Calculated Debye temperature, shear modulus and elastic constant C33 of crystals that contain indium

The following table gives Debye temperature, shear modulus and elastic constant C33 for 15 crystals that contain indium. These are calculated values, obtained with UPET at the PET-OMAD-S level.

| crystal | elastic Debye temperature (K) | shear modulus (GPa) | C33 (GPa) |
|---|---|---|---|
| Al3InN4 (I4/mmm) | 826 | 154.6 | 398 |
| InAlN2 (P4/nmm) | 653 | 125.5 | 314 |
| Al3InP4 (R3m) | 418 | 37.6 | 148 |
| AlIn2As2P (I-4m2) | 280 | 29.2 | 87 |
| Ga3InAs4 (P-4m2) | 279 | 31.8 | 89 |
| Al4InSb5 (R3m) | 259 | 27.0 | 97 |
| Ga3InB2Sb6 (P3m1) | 247 | 28.0 | 132 |
| Ga3InSb3As (R3m) | 233 | 25.7 | 94 |
| AlIn2SbAs2 (I-4m2) | 231 | 23.2 | 71 |
| InBSb2 (P3m1) | 215 | 21.7 | 132 |
| InSbS2 (R-3m) | 211 | 17.3 | 56 |
| KIn6Ag4 (P-6m2) | 189 | 19.6 | 72 |
| Zn4InAs3 (P4/mmm) | 187 | 14.3 | 73 |
| In3Te2S (P-3m1) | 181 | 17.1 | 66 |
| InAgSn (P3m1) | 140 | 11.4 | 92 |

Crystals whose shear modulus is higher mostly show a higher Debye temperature as well. Ga3InAs4 and AlIn2As2P are an exception: the shear modulus of Ga3InAs4 is higher (31.8 GPa against 29.2 GPa), but its Debye temperature of 279 K is lower than that of AlIn2As2P (280 K). For the 6 entries that contain aluminium, the mean shear modulus is 66.2 GPa. The remaining entries have a mean of 20.8 GPa.